Maximum gap near the Fermi level, distance to the site's neighbours and change in volume per atom calculated for point defects in crystals that contain aluminium

The values in the table were obtained from r2SCAN calculations in VASP and cover the maximum gap near the Fermi level, distance to the site's neighbours and change in volume per atom of 16 point defects in crystals that contain aluminium.

| crystal | crystal structure | defect | max. gap near the Fermi level (eV) | mean distance to neighbours (Å) | change in volume (%) |
|---|---|---|---|---|---|
| Al2Ga2Sb3As | Pm | 12.5% Pb | 0.33 | 2.8974 | 2.116 |
| AlBAs2 | Cm | Si-doped, cell of 32 atoms | 0.52 | 2.3806 | 2.463 |
| Al2GaInSb4 | Amm2 | Cd-doped, cell of 32 atoms | 0.66 | 2.8162 | 0.830 |
| AlInAsP | R3m | 12.5% Sn | 0.93 | 2.6373 | 0.546 |
| Al3GaAs2P2 | Pm | 25% Si | 1.02 | 2.4226 | 0.231 |
| Al3InSb4 | P-43m | 6.25% Ge | 1.14 | 2.5195 | −1.412 |
| Al2AsP | P-4m2 | Si-doped, cell of 32 atoms | 1.24 | 2.4482 | 0.186 |
| AlGa2As3 | P3m1 | Be-doped, cell of 36 atoms | 1.29 | 2.2938 | −1.575 |
| AlCuO2 | P6_3/mmc | Se-doped, cell of 32 atoms | 1.49 | 2.4035 | 4.446 |
| Al2InN3 | Cmc2_1 | Ge-doped, cell of 24 atoms | 1.49 | 1.9070 | 1.665 |
| Al4As3P | Pmm2 | Te-doped, cell of 32 atoms | 1.65 | 2.7075 | 1.216 |
| ScAl2InS6 | R3 | 12.5% Hg | 1.99 | 2.6698 | 1.993 |
| AlAs | wurtzite | Zn-doped, cell of 36 atoms | 2.07 | 2.4541 | −0.093 |
| AlInO3 | R32 | 12.5% Sn | 2.89 | 2.1290 | 0.816 |
| ZnAlGaS4 | I-4 | B-doped, cell of 35 atoms | 3.39 | 1.9752 | −2.932 |
| K2NaAlF6 | Fm-3m | Ca-doped, cell of 40 atoms | 7.75 | 2.2509 | 5.029 |

Comparing the change in volume per atom with the distance to the site's neighbours gave no clear pattern for the crystals in the table.